We calculated the change in volume per atom and distance to the site's neighbours of 12 point defects in crystals that contain oxygen with PBEsol, using ABINIT 10.8.3, and the results are collected in the table.

| crystal | crystal structure | defect | change in volume (%) | mean distance to neighbours (Å) |
|---|---|---|---|---|
| Sr2Co2O5 | P4/mmm | 20% N | −0.01 | 1.751 |
| YVO4 | I4_1/amd | 25% Ta | 2.38 | 1.835 |
| PtRu3O8 | Cmmm | 12.5% N | 0.33 | 1.908 |
| SiO2 | P6_322 | Sn-doped, cell of 36 atoms | 3.04 | 1.916 |
| ReMoO6 | P4mm | 16.7% F | 2.28 | 1.934 |
| Cu2O | Pn-3m | F-doped, cell of 24 atoms | 2.99 | 1.995 |
| BaZrO3 | cubic perovskite | 25% Ta | −1.84 | 2.020 |
| TiO2 | I4_1/amd | Hf-doped, −1% biaxial strain in the (001) plane, cell of 30 atoms | 1.92 | 2.038 |
| Ta2O5 | Pmmn | 25% Hf | 2.57 | 2.063 |
| HfGeO4 | Cmmm | 25% F, −0.8% biaxial strain in the (010) plane | −0.04 | 2.077 |
| TiSnO4 | Cmmm | Zr-doped, cell of 24 atoms | 2.77 | 2.078 |
| ZnO | I4/mmm | 25% Fe, −0.8% biaxial strain in the (001) plane | 1.18 | 2.144 |

Knowing the distance to the site's neighbours of a crystal in this table tells us little about its change in volume per atom.